Calculated volume per atom and lattice parameter c across crystals of space group I4/mmm

Using Quantum ESPRESSO 7.5 with PW91, we calculated the volume per atom and lattice parameter c of 7 crystals of space group I4/mmm, and the results are collected in the table. Only the formula is needed for the mean atomic mass, so it is not a result of the calculations.

```
crystal  mean atomic mass (u)  volume per atom (Å³)  c (Å)
TiAl3                      32                  15.9  8.620
VAl3                       33                  14.7  8.311
VSi2                       36                  12.9  7.814
NbAl3                      43                  16.0  8.640
MoSi2                      51                  13.7  7.885
TaSi2                      79                  14.8  8.216
WSi2                       80                  13.7  7.877
```

NbAl3 has the largest lattice parameter c in the table, at 8.640 Å, and VSi2 the smallest, at 7.814 Å. Crystals with a larger lattice parameter c mostly have a larger volume per atom as well, though not without exceptions. VAl3 and TaSi2 run against this tendency: VAl3 has the larger lattice parameter c of the two (8.311 Å against 8.216 Å), yet its volume per atom is smaller (14.7 Å³ against 14.8 Å³).